This table gives the maximum gap near the Fermi level and distance to the site's neighbours of 7 point defects in crystals that contain silicon, as obtained from SG4 calculations carried out in VASP.

```
crystal      crystal structure                             defect  max. gap near the Fermi level (eV)  mean distance to neighbours (Å)
ZnCuAgSiTe4                I-4          B-doped, cell of 32 atoms                                0.22                           2.2980
CdCu2SiS4               Pmn2_1         Ge-doped, cell of 32 atoms                                0.95                           2.2382
ScSiSe3                      –  Ge-doped, sheet, cell of 40 atoms                                1.07                           2.3555
SiC                       P3m1          O-doped, cell of 70 atoms                                1.35                           2.0238
SrSiO3        cubic perovskite         Ge-doped, cell of 40 atoms                                2.29                           1.8948
Sc2Si2O7                  C2/m         Lu-doped, cell of 33 atoms                                4.48                           2.2276
ZrSiO4                I4_1/amd         Ge-doped, cell of 36 atoms                                4.69                           1.7318
```

Of all entries, Ge-doped ScSiSe3 shows the largest distance to the site's neighbours, at 2.3555 Å, while Ge-doped ZrSiO4 shows the smallest distance to the site's neighbours, at 1.7318 Å. In most cases, a larger distance to the site's neighbours goes together with a smaller maximum gap near the Fermi level. A comparison of Ge-doped ScSiSe3 with B-doped ZnCuAgSiTe4 runs against this tendency: Ge-doped ScSiSe3 has a larger distance to the site's neighbours (2.3555 Å against 2.2980 Å), and yet its maximum gap near the Fermi level, 1.07 eV, is larger than the 0.22 eV of B-doped ZnCuAgSiTe4. For the 3 crystals that contain oxygen, the mean distance to the site's neighbours comes to 1.9514 Å. The other crystals give a mean of 2.2289 Å. Although the distance to the site's neighbours of Ge-doped CdCu2SiS4 (2.2382 Å) is close to that of Lu-doped Sc2Si2O7 (2.2276 Å), the two differ clearly in maximum gap near the Fermi level, with 0.95 eV and 4.48 eV.